Selected crystals of space group I4/mmm: calculated volume per atom and band gap

The table lists the volume per atom and band gap of 9 crystals of space group I4/mmm, calculated with PBE+D4 in CP2K 2026.2. Unlike the other columns, the mean atomic mass requires no calculation beyond the formula.

| crystal | mean atomic mass (u) | volume per atom (Å³) | band gap (eV) |
|---|---|---|---|
| Al4Cu | 34.3 | 14.7 | 0.00 |
| Ca4Sb2O | 60.0 | 25.5 | 0.89 |
| Sr2CuBr2O2 | 61.5 | 19.7 | 0.00 |
| RbAgO | 69.8 | 24.9 | 1.43 |
| K5Sr2Sb3 | 73.6 | 42.0 | 0.52 |
| K5Ba2Sb3 | 83.5 | 44.7 | 0.59 |
| CsAgO | 85.6 | 27.6 | 1.50 |
| Bi2SeO2 | 105.8 | 18.6 | 0.50 |
| CdAg2 | 109.4 | 18.0 | 0.00 |

Mean band gap: 0.86 eV for the 5 crystals that contain oxygen, 0.28 eV for the rest. A larger volume per atom mostly goes with a larger band gap in these crystals. A deviation: K5Sr2Sb3 has volume per atom 42.0 Å³ and band gap 0.52 eV, while RbAgO has volume per atom 24.9 Å³ and band gap 1.43 eV. Although the volume per atom of K5Sr2Sb3 is larger, its band gap is smaller.